### Calculated density and maximum zone-centre phonon frequency without LO shift for a set of crystals that contain oxygen

Calculations with MACE-MPA-0 in MACE 0.3.16 provided the density and maximum zone-centre phonon frequency without LO shift of the 10 crystals that contain oxygen collected in the following table. The mean atomic mass given in the table is not a result of the calculations. It follows directly from the chemical formula.

| crystal | structure | density (g/cm³) | mean atomic mass (u) | max. phonon at Γ, no LO shift (cm⁻¹) |
|---|---|---|---|---|
| BaSrRuO4 | I4mm | 6.175 | 56 | 525.9 |
| SrRu2PbO6 | I-42m | 7.751 | 59 | 557.0 |
| La2CrFeO6 | R-3 | 6.436 | 48 | 560.6 |
| Mg6ZnCdO8 | C2/m | 4.588 | 28 | 576.9 |
| ZrHfO4 | P-4m2 | 8.007 | 56 | 629.7 |
| Hf4SnO10 | C2/m | 10.035 | 66 | 658.1 |
| BaNbAl2O6 | I-42m | 5.697 | 38 | 672.1 |
| Sr2LaRuO6 | R-3 | 5.614 | 51 | 690.7 |
| KLaHfPbO6 | F-43m | 7.450 | 66 | 773.6 |
| GaPb3PO7 | P6_3mc | 6.625 | 70 | 1023.3 |

Crystals with a higher density generally have a higher mean atomic mass as well, although the relation is not strict. One deviation concerns ZrHfO4 and GaPb3PO7. The density is higher for ZrHfO4, at 8.007 g/cm³ against 6.625 g/cm³, but the mean atomic mass of ZrHfO4, 56 u, is lower than that of GaPb3PO7, 70 u.

That GaPb3PO7 is less dense than ZrHfO4 while having the heavier atoms is explained by the space they occupy: 17.427 Å³ per atom in GaPb3PO7 and 11.535 Å³ in ZrHfO4. Density depends only on mean atomic mass and volume per atom, and here the volume prevails. On average, the density is 8.497 g/cm³ for the 3 crystals that contain hafnium and 6.127 g/cm³ for the others.